# Worked example: volume per atom, lattice parameter c and band gap of crystals of space group P3m1 that contain phosphorus

The volume per atom, lattice parameter c and band gap of 7 crystals of space group P3m1 that contain phosphorus were calculated with RPBE+D3 in GPAW, and the results are collected in the following table.

```
crystal	volume per atom (Å³)	c (Å)	band gap (eV)
Al2PN	15.15	5.783	0.00
Mg2PCl	21.64	6.518	1.87
Mg2PBr	22.96	6.802	1.93
Mg2PI	25.17	7.179	2.07
SiPbP2	26.57	8.654	0.35
GePbP2	28.19	8.739	0.26
SnPbP2	31.91	8.916	0.66
```

Sorting by lattice parameter c reproduces the order by volume per atom exactly, crystal for crystal. Of all the crystals in the table, SnPbP2 has the largest lattice parameter c, 8.916 Å, and Al2PN the smallest, 5.783 Å.